## Crystals that contain lead: minimum direct gaps

Calculations with HISS, run in the unnamed plane-wave code, supplied the minimum direct gaps of the 11 crystals that contain lead collected in the table below. Before these calculations, the crystal structures had been relaxed with a different method, HSE06. The mean atomic mass does not come from the calculations at all but simply from the composition in the formula.

| crystal | mean atomic mass (u) | minimum direct gap (eV) |
|---|---|---|
| SnPb6Se7 (R-3m) | 136.76 | 0.71 |
| SnPb6S7 (R-3m) | 113.31 | 0.81 |
| Pb7Se2S5 (C2/m) | 126.33 | 0.99 |
| Pb5Te3Se2 (R-3m) | 157.67 | 1.05 |
| SnPb6Te7 (R-3m) | 161.08 | 1.10 |
| BaSrPb2O6 (Imm2) | 73.53 | 1.23 |
| Pb3O4 (Pbam) | 97.94 | 3.10 |
| PbZrO3 (Imma) | 69.28 | 3.81 |
| Ti3Pb2O8 (C2/m) | 52.77 | 3.87 |
| PbTiO3 (P4mm) | 60.61 | 4.47 |
| K2Ge2Pb2O7 (P-3) | 57.68 | 4.89 |

SnPb6Se7 has the smallest minimum direct gap in the table (0.71 eV), and K2Ge2Pb2O7 the largest (4.89 eV). As a rule, crystals with a larger minimum direct gap here have a lower mean atomic mass, though the pattern is not without exceptions. SnPb6Te7 and SnPb6S7 go against the tendency: SnPb6Te7 has the larger minimum direct gap of the two (1.10 eV against 0.81 eV), while its mean atomic mass is higher (161.08 u against 113.31 u). Averaged over the 6 crystals that contain oxygen, the minimum direct gap comes to 3.56 eV. The remaining crystals average 0.93 eV. The series SnPb6S7 0.81 eV, SnPb6Se7 0.71 eV, SnPb6Te7 1.10 eV shows no steady trend in the minimum direct gap as one element is swapped for its heavier group neighbours.